Given: the ionisation energy and minimum direct gap of 13 single layers, as calculated with HSE06@PBE in GPAW 26.7.0. A separate method, PBE+D3(BJ), was used to relax the structures first.

\begin{tabular}{lrr}
\hline
crystal & ionisation energy (eV) & minimum direct gap (eV) \\
\hline
CaAsTe3 & 5.9 & 1.41 \\
Bi5SbTe9 & 5.5 & 1.63 \\
NbIBrO & 5.8 & 1.90 \\
Bi2TeSe2 & 6.2 & 1.91 \\
AuBr & 5.9 & 2.88 \\
GaSe & 6.3 & 2.96 \\
Ge2CO2 & 8.5 & 3.05 \\
SnPbI4 & 6.3 & 3.23 \\
ZnSe & 6.6 & 3.38 \\
Mg2SnBr6 & 6.8 & 4.03 \\
Si2CO2 & 7.9 & 4.06 \\
MgH2O2 & 6.0 & 4.96 \\
BeCl2 & 8.5 & 7.73 \\
\hline
\end{tabular}

Where the ionisation energy is higher, the minimum direct gap tends to be larger as well. Ge2CO2 and MgH2O2 go against it. Although the ionisation energy of Ge2CO2 (8.5 eV) is higher than that of MgH2O2 (6.0 eV), its minimum direct gap (3.05 eV) is smaller than the 4.96 eV of MgH2O2. Averaged over the 3 crystals that contain tellurium, the ionisation energy is 5.9 eV, against 6.9 eV for the others.